# Table of surface energy and density of states near the Fermi level for films with (10-10) faces

For 16 films with (10-10) faces, I calculated the surface energy and density of states near the Fermi level with PBEsol in GPAW 26.7.0, and the results are in the table below.

```
crystal	crystal structure	film	surface energy (J/m²)	DOS within 0.2 eV of the Fermi level (states/eV per atom)
NiPdSi(10-10)	P-62m	15.8 Å	2.1	0.30
Ti(10-10)	hcp	5.0 Å	2.2	2.00
Ru(10-10)	hcp	18.6 Å	3.4	1.05
TiS(10-10)	NiAs type	5.6 Å	1.2	0.63
ZrTi2(10-10)	P6/mmm	4.0 Å	2.2	2.59
NiS(10-10)	NiAs type	11.8 Å	0.6	0.69
Hf(10-10)	hcp	10.9 Å	2.1	1.26
CoCu(10-10)	P-3m1	8.6 Å	2.2	0.68
CuBi(10-10)	NiAs type	3.8 Å	0.5	0.21
CrFeSb2(10-10)	P-3m1	3.4 Å	1.3	1.15
LuSc2N3(10-10)	P-3m1	11.2 Å	3.4	0.25
ScAgGe(10-10)	P-62m	15.7 Å	1.6	0.42
Nb2N3(10-10)	P-3m1	7.8 Å	2.3	0.24
MoN(10-10)	NiAs type	10.0 Å	1.7	0.74
ReB2(10-10)	P6_3/mmc	10.0 Å	3.6	0.28
MnFe2(10-10)	P-3m1	10.2 Å	3.2	1.18
```

The surface energy and the density of states near the Fermi level don't seem to be related in any clear way here. A mean density of states near the Fermi level of 1.74 states/eV per atom holds for the 3 crystals that contain titanium, compared with 0.65 states/eV per atom for the others. ZrTi2(10-10) has the highest density of states near the Fermi level in the table, at 2.59 states/eV per atom, and CuBi(10-10) the lowest, at 0.21 states/eV per atom.